For 8 crystals of space group Pmm2, the transverse speed of sound, maximum zone-centre phonon frequency without LO shift, Poisson's ratio and mean nearest-neighbour distance were calculated with MACE-MPA-0. The program used was MACE 0.3.16. The table below shows the results.

```
crystal     transverse speed of sound (km/s)  max. phonon at Γ, no LO shift (cm⁻¹)  Poisson's ratio  mean nearest-neighbour distance (Å)
KLaZr2O6                               3.472                                 749.3            0.296                               2.1982
Co3Rh                                  3.163                                 251.6            0.299                               2.5119
GaInSbAs                               2.028                                 212.4            0.300                               2.6219
Sr2ZrHfO6                              3.119                                 780.2            0.315                               2.1891
ZrTiPb2O6                              1.811                                 738.6            0.332                               2.0457
Al2Ni6BiSb                             2.336                                 296.3            0.342                               2.4181
FeCuRe2                                2.229                                 212.8            0.369                               2.6253
TaBe2SbAs4                             1.858                                 468.2            0.383                               2.3606
```

The Poisson's ratio is highest for TaBe2SbAs4, at 0.383, and lowest for KLaZr2O6, at 0.296. Crystals with a higher Poisson's ratio mostly have a lower transverse speed of sound. This is a tendency, not a strict rule. The tendency does not hold for Al2Ni6BiSb and GaInSbAs. For Al2Ni6BiSb, the Poisson's ratio is 0.342 and the transverse speed of sound is 2.336 km/s. For GaInSbAs, they are 0.300 and 2.028 km/s. So Al2Ni6BiSb has the higher Poisson's ratio but the higher transverse speed of sound. FeCuRe2 and ZrTiPb2O6 break the tendency too. The Poisson's ratio of FeCuRe2 is higher, at 0.369 compared with 0.332 for ZrTiPb2O6, but its transverse speed of sound is higher, at 2.229 km/s compared with 1.811 km/s.